Here are the minimum optical phonon frequency, transverse speed of sound and bulk modulus I calculated for 8 crystals of space group P-6, using MACE-MPA-0 as implemented in MACE 0.3.16.

<table>
<tr><th>crystal</th><th>min. optical phonon at Γ (cm⁻¹)</th><th>transverse speed of sound (km/s)</th><th>bulk modulus (GPa)</th></tr>
<tr><td>Ti3Ni3SiGe2</td><td>107.3</td><td>3.34</td><td>155</td></tr>
<tr><td>TaNb5C6</td><td>97.6</td><td>3.17</td><td>264</td></tr>
<tr><td>Ti3Co3SiGe2</td><td>83.8</td><td>3.27</td><td>181</td></tr>
<tr><td>Ti3CrW2N6</td><td>74.4</td><td>2.66</td><td>260</td></tr>
<tr><td>Pd3Ir3Si2Ge</td><td>69.7</td><td>2.29</td><td>216</td></tr>
<tr><td>Pd4SiGe</td><td>38.5</td><td>2.26</td><td>162</td></tr>
<tr><td>Pt6SiGe2</td><td>-51.9</td><td>1.16</td><td>190</td></tr>
<tr><td>Ge3Sn3N8</td><td>-82.7</td><td>2.93</td><td>121</td></tr>
</table>

The highest minimum optical phonon frequency belongs to Ti3Ni3SiGe2 and the lowest minimum optical phonon frequency belongs to Ge3Sn3N8, with values of 107.3 cm⁻¹ and -82.7 cm⁻¹. The minimum optical phonon frequency follows the transverse speed of sound fairly well, in the sense that crystals whose transverse speed of sound is higher mostly have a higher minimum optical phonon frequency too. An example that does not follow the pattern is Ge3Sn3N8, whose transverse speed of sound of 2.93 km/s exceeds the 2.29 km/s of Pd3Ir3Si2Ge, while the minimum optical phonon frequency of Ge3Sn3N8 (-82.7 cm⁻¹) is lower than that of Pd3Ir3Si2Ge (69.7 cm⁻¹). If you separate out the 3 crystals that contain titanium, their mean minimum optical phonon frequency is 88.5 cm⁻¹, against 14.2 cm⁻¹ for the remaining ones.

The table lists the phonon frequencies, and any that are negative are really imaginary. That is the sign that the structure is not stable in this particular form.